This table holds calculated values for 10 crystals of space group Pnma. It gives their effective hole mass, volume per atom and effective electron mass. PBE in Quantum ESPRESSO was used.

```
crystal,hole mass (mₑ),volume per atom (Å³),electron mass (mₑ)
In2SiO5,3.808,13.804,0.303
Ga2SiO5,3.084,11.722,0.342
Al2SiO5,2.475,10.740,0.416
SrF2,2.263,15.352,0.484
LaTeCl,0.627,28.768,0.509
CaF2,2.333,12.901,0.532
Sc2PbS4,0.643,21.863,0.699
CaZrO3,0.886,13.144,0.847
ZrPbS3,0.885,25.071,0.853
CaSeO3,1.841,14.964,1.678
```

Crystals with a larger effective hole mass mostly have a smaller effective electron mass. One exception is CaSeO3. It has a larger effective hole mass than LaTeCl (1.841 mₑ against 0.627 mₑ), but a larger effective electron mass (1.678 mₑ against 0.509 mₑ). Consider Al2SiO5 0.416 mₑ, Ga2SiO5 0.342 mₑ, In2SiO5 0.303 mₑ. One element goes down a group from each crystal to the next. The effective electron mass falls every time. Among the crystals, 3 contain calcium. On average, their effective electron mass is 1.019 mₑ. The remaining crystals average 0.515 mₑ. The effective electron mass is largest for CaSeO3 (1.678 mₑ) and smallest for In2SiO5 (0.303 mₑ).